### Crystals that contain phosphorus: volume per atom and density

Listed here are 17 crystals that contain phosphorus together with their volume per atom and density. The calculations used PBEsol as implemented in VASP. Only the mean atomic mass is not calculated. It is fixed by the formula.

| crystal | mean atomic mass (u) | volume per atom (Å³) | density (g/cm³) |
|---|---|---|---|
| TaNb2AsP2 (Cm) | 83.9 | 16.04 | 8.7 |
| Ta2NbP3 (P-6) | 91.3 | 17.55 | 8.6 |
| Cu5PdAs2P2 (Fmm2) | 63.6 | 16.14 | 6.5 |
| BaNi2AsP (I4mm) | 72.1 | 18.65 | 6.4 |
| GaSbP2 (Pmmn) | 63.4 | 18.92 | 5.6 |
| AlGaBiP (Pmm2) | 84.2 | 25.47 | 5.5 |
| Cd2GeSnAsP3 (Cm) | 73.0 | 24.30 | 5.0 |
| Y4PS3 (Pm-3m) | 60.3 | 20.74 | 4.8 |
| Ga8AsP7 (R3) | 53.1 | 18.64 | 4.7 |
| GaIn3P4 (Pmm2) | 67.3 | 23.97 | 4.7 |
| LiYZnP2 (Pmmm) | 44.6 | 16.14 | 4.6 |
| Mg2SnPBr3 (P4/mmm) | 62.6 | 25.10 | 4.1 |
| LaAlAsP (P3m1) | 67.9 | 27.93 | 4.0 |
| Al3B2As3P2 (Imm2) | 38.9 | 18.00 | 3.6 |
| RbPTeH2O3 (Cm) | 36.8 | 17.35 | 3.5 |
| Al2B2SbP3 (Fmm2) | 36.3 | 17.28 | 3.5 |
| Mg12BiAs6P (R-3m) | 49.1 | 24.00 | 3.4 |

Crystals with a higher density mostly have a higher mean atomic mass as well. The trend does not hold for Y4PS3 and LaAlAsP. Although the density of Y4PS3 is higher (4.8 g/cm³ versus 4.0 g/cm³), its mean atomic mass is lower (60.3 u versus 67.9 u). The lower density of LaAlAsP comes entirely from the space its atoms occupy. Its volume per atom is 27.93 Å³, compared with 20.74 Å³ for Y4PS3, and this more than offsets its heavier atoms.